For each of 18 point defects in crystals that contain tin, the table gives the density of states near the Fermi level, distance to the site's neighbours and change in volume per atom as calculated with PBE in the unnamed code.

```
crystal	crystal structure	defect	DOS within 0.4 eV of the Fermi level (states/eV per atom)	mean distance to neighbours (Å)	change in volume (%)
Si9Sn5	R3m	Ga-doped, cell of 42 atoms	0.09	2.55	0.245
Si3GeSn2C4	P3m1	P-doped, cell of 40 atoms	0.11	2.44	2.827
SiGe4Sn3	P3m1	Al-doped, cell of 32 atoms	0.13	2.60	0.602
Ge4Sn	C2/m	6.25% P	0.15	2.52	-0.004
Cd2SnSe3	P-3m1	Li-doped, cell of 24 atoms	0.16	2.89	-3.210
SiSn	Pmma	Sb-doped, cell of 32 atoms	0.17	2.76	0.305
Si5Sn2Pb	Cm	P-doped, cell of 32 atoms	0.17	2.44	-2.800
Si5Sn3	R3m	20% P	0.23	2.50	-0.650
Si5Ge3Sn6	Cm	16.7% Sb	0.25	2.82	0.620
NaLiSn4As4	P2/m	Sb-doped, cell of 30 atoms	0.25	2.70	0.353
Ag6SnSb	Pmm2	Al-doped, cell of 32 atoms	0.28	2.94	-1.368
Cu8Ag3AuSn4	Cm	Li-doped, cell of 32 atoms	0.30	2.81	-1.039
CuAu3Sn4	P-3m1	In-doped, cell of 32 atoms	0.34	2.85	-0.405
Zn3Sn	Pmmn	4.17% Ga	0.36	2.89	0.579
Cu2AuSn3	Cm	5.56% Pb	0.38	2.87	0.485
AuPtSn2	P-3m1	Al-doped, cell of 36 atoms	0.42	2.69	-1.117
La3Sn4	Cmcm	Ge-doped, cell of 28 atoms	0.52	3.26	-1.202
Cd2Ni3Sn2	C2/m	10% In	0.62	2.70	-0.027
```

The data show no systematic dependence of change in volume per atom on density of states near the Fermi level.